Below you will find 7 crystals that contain nickel. Their Fermi velocity, volume per atom and density of states near the Fermi level were calculated with TPSS, and VASP was the program used. Keep in mind that the mean atomic mass needs no calculation of this kind, since the formula already fixes it.

```
crystal	structure	mean Fermi velocity (×10⁵ m/s)	volume per atom (Å³)	DOS within 0.2 eV of the Fermi level (states/eV per atom)	mean atomic mass (u)
NiS	NiAs type	3.364	13.3	0.65	45.4
MnAlNi2	Heusler	4.342	11.8	0.66	49.8
AlGaNi2	Heusler	7.241	11.9	0.42	53.5
MnNi2Sn	Heusler	4.654	13.4	0.62	72.8
NbCoNiIr	Pmmm	3.300	13.1	0.51	100.7
CoNiIrMo	Pmmm	2.378	12.6	1.10	101.4
CoNiIrW	Pmmm	2.530	12.6	0.76	123.4
```

- As a general pattern, the Fermi velocity tends to be lower where the density of states near the Fermi level is higher. Some crystals may not follow it.
- Looking closely, MnAlNi2 and NbCoNiIr do not fit the pattern. The density of states near the Fermi level is 0.66 states/eV per atom for MnAlNi2 and 0.51 states/eV per atom for NbCoNiIr, while the Fermi velocity is 4.342 ×10⁵ m/s for MnAlNi2 and 3.300 ×10⁵ m/s for NbCoNiIr, so the Fermi velocity of MnAlNi2 is higher.
- Of the crystals listed, 3 contain iridium. Their mean density of states near the Fermi level is 0.79 states/eV per atom, while the others have a mean of 0.59 states/eV per atom.
- Looking down the column, CoNiIrMo has the highest density of states near the Fermi level in the table (1.10 states/eV per atom), while AlGaNi2 has the lowest (0.42 states/eV per atom).